The following table gives calculated values for 14 films that contain rhodium. The mean nearest-neighbour distance and surface energy were computed with PET-OMat-S, and all runs were performed with UPET 0.3.1.

```
crystal,crystal structure,film,mean nearest-neighbour distance (Å),surface energy (J/m²)
Rh2WO6(001),P4_2/mnm,4.5 Å,1.94,1.8
PtRhO4(010),Cmmm,9.6 Å,1.98,1.0
MnRhS4(010),P2_1/c,8.2 Å,2.22,0.8
Co3Rh(311),Cu3Au type,6.5 Å,2.40,2.3
YRh2Si2(100),I4/mmm,4.0 Å,2.46,1.8
Co2Rh2Ru(110),I4/mmm,7.5 Å,2.47,2.5
Rh3Te2(100),Cmcm,3.7 Å,2.53,0.6
FeRh(110),CsCl type,4.2 Å,2.54,1.9
Al2CuRh(110),P4/mmm,8.4 Å,2.55,1.3
Al3Rh2Ir(001),C2/m,12.6 Å,2.55,1.7
RhRu2(001),Cmcm,10.7 Å,2.60,2.5
RhRu5(100),C2/m,13.1 Å,2.61,2.5
VRh2Sn(100),I4/mmm,6.0 Å,2.66,1.7
ThGaRh(10-10),P-62m,6.1 Å,2.71,1.3
```

- The data do not show any evident connection between the mean nearest-neighbour distance and the surface energy.
- Of the crystals in the table, ThGaRh(10-10) has the largest mean nearest-neighbour distance, at 2.71 Å, and Rh2WO6(001) the smallest, at 1.94 Å.
- Although the mean nearest-neighbour distance of Rh3Te2(100) (2.53 Å) is close to that of FeRh(110) (2.54 Å), their surface energies differ markedly, at 0.6 J/m² and 1.9 J/m².